Calculated mean nearest-neighbour distance and density for crystals of space group P4mm

Here are 10 crystals of space group P4mm with their mean nearest-neighbour distance and density. The values were calculated with PBEsol, using SIESTA. The mean atomic mass is fixed by the formula, so it is not something the calculations produced.

```
crystal,mean atomic mass (u),mean nearest-neighbour distance (Å),density (g/cm³)
Re2MoSeO12,46,1.787,5.391
LaB5C,29,1.805,4.956
Ba2TiSnO6,54,2.134,6.569
KTi2PC,36,2.305,2.784
ZrHfCu2Si4,64,2.532,7.053
ScZrCu2Si4,47,2.538,5.145
TiAlCuAg,62,2.632,6.955
ZnSn2Pb3S6,93,2.674,6.433
ZrNbZn2,79,2.709,7.915
Ca2In2SbAs,84,2.845,4.984
```

The mean nearest-neighbour distance ranges from 1.787 Å for Re2MoSeO12 up to 2.845 Å for Ca2In2SbAs. On the whole, the mean atomic mass goes up with the mean nearest-neighbour distance: where the mean nearest-neighbour distance is larger, the mean atomic mass is mostly higher too. The tendency does not hold for LaB5C and Re2MoSeO12. Although LaB5C has a larger mean nearest-neighbour distance (1.805 Å against 1.787 Å), its mean atomic mass (29 u) is lower than that of Re2MoSeO12 (46 u). TiAlCuAg and ZnSn2Pb3S6 have nearly the same mean nearest-neighbour distance (2.632 Å and 2.674 Å), but their mean atomic mass differs clearly: 62 u against 93 u.